## Distance to the site's neighbours and change in volume per atom of lead-doped crystals

For 17 lead-doped crystals, distance to the site's neighbours and change in volume per atom were calculated with PET-OMAD-S using UPET 0.3.1. The results are listed below.

```
crystal     crystal structure                                                             defect  mean distance to neighbours (Å)  change in volume (%)
Ta2GaC               P6_3/mmc                                         Pb-doped, cell of 32 atoms                             3.00                  1.72
ZrAl3                  I4/mmm                                         Pb-doped, cell of 40 atoms                             2.96                  1.41
Ta3Sb                   Pm-3n                                         Pb-doped, cell of 32 atoms                             2.96                  0.48
InSb              zinc blende                                         Pb-doped, cell of 32 atoms                             2.91                  0.76
PdSb                NiAs type                                         Pb-doped, cell of 32 atoms                             2.83                  0.37
GaInAu           half-Heusler                                         Pb-doped, cell of 24 atoms                             2.83                  1.49
AlInSbP                  P3m1                                         Pb-doped, cell of 36 atoms                             2.79                  1.57
GaInAs2                   R3m                                         Pb-doped, cell of 28 atoms                             2.77                  2.59
LuNiBi                  I-4m2  Pb-doped, −1% biaxial strain in the (001) plane, cell of 24 atoms                             2.73                 -0.07
Al3InAs3P                  Pm                                         Pb-doped, cell of 32 atoms                             2.69                  2.01
GaIn3As2P2                 Cm                                         Pb-doped, cell of 32 atoms                             2.67                  0.80
LaCuSi               P6_3/mmc                                         Pb-doped, cell of 24 atoms                             2.65                  2.10
BaCuSi2P3              P2_1/m                                         Pb-doped, cell of 28 atoms                             2.65                  3.47
Ti2O3                    R-3c                                         Pb-doped, cell of 40 atoms                             2.41                  3.11
InAgO2                   R-3m                                         Pb-doped, cell of 28 atoms                             2.28                  2.26
Ga2O3                    R-3c                                         Pb-doped, cell of 40 atoms                             2.22                  3.34
Sr2GaSbO6              P4/mbm                                         Pb-doped, cell of 40 atoms                             2.14                  4.27
```

The largest distance to the site's neighbours in the table belongs to Pb-doped Ta2GaC at 3.00 Å, the smallest to Pb-doped Sr2GaSbO6 at 2.14 Å. Distance to the site's neighbours and change in volume per atom tend to move in opposite directions: where distance to the site's neighbours is larger, change in volume per atom is usually smaller. Pb-doped Ta2GaC and Pb-doped LuNiBi run against this tendency. Pb-doped Ta2GaC has the larger distance to the site's neighbours, 3.00 Å against 2.73 Å, yet its change in volume per atom is larger: 1.72 % against -0.07 %. Pb-doped GaIn3As2P2 and Pb-doped BaCuSi2P3 have nearly the same distance to the site's neighbours, 2.67 Å and 2.65 Å, but clearly different change in volume per atom: 0.80 % against 3.47 %. Of the crystals, 4 contain oxygen. Their distance to the site's neighbours averages 2.26 Å, against 2.80 Å for the remainder.